Using VASP 6.6.1 at the r2SCAN level, I obtained the change in volume per atom, substitution energy and distance to the site's neighbours of 13 lead-doped crystals that contain indium, as listed below.

```
crystal     crystal structure                      defect  change in volume (%)  substitution energy (eV)  mean distance to neighbours (Å)
Al2Ga3InN6                 Pm  Pb-doped, cell of 24 atoms                  5.68                     6.241                           2.2278
AlGaInAs3                  Pm  Pb-doped, cell of 24 atoms                  3.70                     1.936                           2.7622
Al2GaInN4               P-42m  Pb-doped, cell of 32 atoms                  3.56                     3.912                           2.2848
AlIn2Sb3                I-4m2  Pb-doped, cell of 30 atoms                  2.64                     1.029                           2.9975
GaInAsN                  P3m1  Pb-doped, cell of 36 atoms                  1.84                     1.331                           2.4991
AlIn3PN3                 P3m1  Pb-doped, cell of 32 atoms                  1.58                     2.322                           2.3197
InF3                     R-3c  Pb-doped, cell of 32 atoms                  1.41                     2.896                           2.2313
InN                  wurtzite  Pb-doped, cell of 36 atoms                  1.24                     1.968                           2.2302
ScAlInN3                 P3m1  Pb-doped, cell of 36 atoms                  1.23                     2.336                           2.2672
AlGa3In4N8               P3m1  Pb-doped, cell of 48 atoms                  0.93                     2.359                           2.2037
LuInAu2               Heusler  Pb-doped, cell of 32 atoms                  0.83                     0.653                           3.0757
In                     I4/mmm  Pb-doped, cell of 27 atoms                  0.59                     0.031                           3.3742
In2Pt8As               P4/mmm  Pb-doped, cell of 44 atoms                  0.55                     1.293                           2.8911
```

Among these crystals, the distance to the site's neighbours of Pb-doped In is largest, at 3.3742 Å, while that of Pb-doped AlGa3In4N8 is smallest, at 2.2037 Å. The distance to the site's neighbours and the substitution energy tend to move in opposite directions: where the distance to the site's neighbours is larger, the substitution energy is mostly lower. One counterexample is Pb-doped Al2GaInN4 compared with Pb-doped InN. Its distance to the site's neighbours is larger (2.2848 Å versus 2.2302 Å), while its substitution energy is higher (3.912 eV versus 1.968 eV). Each defect is neutral, and any atom added or removed is exchanged with its pure element.